### Table of distance to the site's neighbours, maximum gap near the Fermi level and change in volume per atom, hafnium-doped crystals

This entry records calculated distance to the site's neighbours, maximum gap near the Fermi level and change in volume per atom for 8 hafnium-doped crystals. All values were obtained with r2SCAN+D3(BJ)-ATM as implemented in the unnamed code.

| crystal | crystal structure | defect | mean distance to neighbours (Å) | max. gap near the Fermi level (eV) | change in volume (%) |
|---|---|---|---|---|---|
| InBi3Se6 | Cm | Hf-doped, cell of 30 atoms | 2.7057 | 0.705 | -0.4 |
| LiNbO3 | R3c | Hf-doped, cell of 40 atoms | 2.0915 | 3.318 | 3.2 |
| ZnWO4 | P2/c | Hf-doped, cell of 24 atoms | 2.0868 | 3.399 | 0.9 |
| ScTaO4 | Pnc2 | Hf-doped, cell of 24 atoms | 2.0849 | 3.866 | 0.4 |
| ScPtSb | half-Heusler | Hf-doped, cell of 48 atoms | 2.6934 | 0.788 | 0.1 |
| ThPtSn | half-Heusler | Hf-doped, cell of 24 atoms | 2.7469 | 0.797 | -2.3 |
| CuInS2 | I-42d | Hf-doped, cell of 32 atoms | 2.4217 | 0.605 | 0.5 |
| YS2 | C2/m | Hf-doped, cell of 24 atoms | 2.6444 | 1.883 | -2.4 |

The change in volume per atom ranges from -2.4 % for Hf-doped YS2 to 3.2 % for Hf-doped LiNbO3. There is a general tendency for the distance to the site's neighbours to be smaller in crystals whose change in volume per atom is larger. The tendency does not hold for Hf-doped InBi3Se6 and Hf-doped YS2. Although the change in volume per atom of Hf-doped InBi3Se6 is larger (-0.4 %, compared with -2.4 %), its distance to the site's neighbours of 2.7057 Å is larger than the 2.6444 Å of Hf-doped YS2. Of the crystals in the table, 3 contain oxygen. Their mean change in volume per atom is 1.5 %, while that of the other crystals is -0.9 %.